Calculated change in volume per atom and density of states near the Fermi level for antimony-doped crystals

Listed below are 12 antimony-doped crystals together with their change in volume per atom and density of states near the Fermi level. The values come from r2SCAN calculations performed in VASP 6.6.1.

```
crystal    crystal structure                      defect  change in volume (%)  DOS within 0.4 eV of the Fermi level (states/eV per atom)
Ni2MoSi3                 R3m  Sb-doped, cell of 24 atoms                  3.50                                                      0.479
Co3Si               P6_3/mmc  Sb-doped, cell of 24 atoms                  3.46                                                      1.105
Li2CdPd              Heusler  Sb-doped, cell of 32 atoms                  3.11                                                      0.265
LaRu2Si2              I4/mmm  Sb-doped, cell of 25 atoms                  2.36                                                      0.438
W2Si3Ge                 P2/m  Sb-doped, cell of 24 atoms                  2.32                                                      0.167
LaIrGe3                 I4mm  Sb-doped, cell of 25 atoms                  1.94                                                      0.307
BaCu2As2              I4/mmm  Sb-doped, cell of 25 atoms                  1.72                                                      0.434
Pt                       fcc  Sb-doped, cell of 27 atoms                  1.04                                                      1.310
Cu3Sn               P6_3/mmc  Sb-doped, cell of 24 atoms                  0.51                                                      0.247
SiGeSn2                  R3m  Sb-doped, cell of 28 atoms                  0.23                                                      0.172
Si3GeSnC3               P3m1  Sb-doped, cell of 32 atoms                  0.22                                                      0.165
SiGe2Pb                 Pmm2  Sb-doped, cell of 32 atoms                  0.19                                                      0.138
```

The highest density of states near the Fermi level in the table belongs to Sb-doped Pt (1.310 states/eV per atom), and the lowest to Sb-doped SiGe2Pb (0.138 states/eV per atom). Crystals with a higher density of states near the Fermi level tend to have a larger change in volume per atom as well, although the trend is not without exceptions. One departure concerns Sb-doped Pt and Sb-doped Li2CdPd. The density of states near the Fermi level is 1.310 states/eV per atom for Sb-doped Pt and 0.265 states/eV per atom for Sb-doped Li2CdPd, while the change in volume per atom is 1.04 % and 3.11 % respectively, so the change in volume per atom of Sb-doped Pt is smaller despite the higher density of states near the Fermi level.